Calculated mean nearest-neighbour distance and effective electron mass across sheets that contain oxygen

We computed mean nearest-neighbour distance and effective electron mass with LDA in VASP 6.6.1 for 9 sheets that contain oxygen, and the table gives the results.

| crystal | mean nearest-neighbour distance (Å) | electron mass (mₑ) |
|---|---|---|
| BiIO | 2.656 | 0.2 |
| Sb2IBrO2 | 2.548 | 0.2 |
| SnO2 | 2.086 | 0.3 |
| ZrSnO4 | 2.085 | 0.4 |
| HfO2 | 2.072 | 1.5 |
| MgSn2O3 | 2.035 | 0.9 |
| WO2 | 2.028 | 0.4 |
| PtO2 | 2.016 | 1.4 |
| MoO3 | 1.750 | 0.5 |

For most of these crystals, a larger effective electron mass goes along with a smaller mean nearest-neighbour distance. The tendency does not hold for HfO2 and MoO3. The effective electron mass is 1.5 mₑ for HfO2 and 0.5 mₑ for MoO3, while the mean nearest-neighbour distance is 2.072 Å and 1.750 Å respectively, so the mean nearest-neighbour distance of HfO2 is larger. The mean nearest-neighbour distance runs from 1.750 Å for MoO3 up to 2.656 Å for BiIO.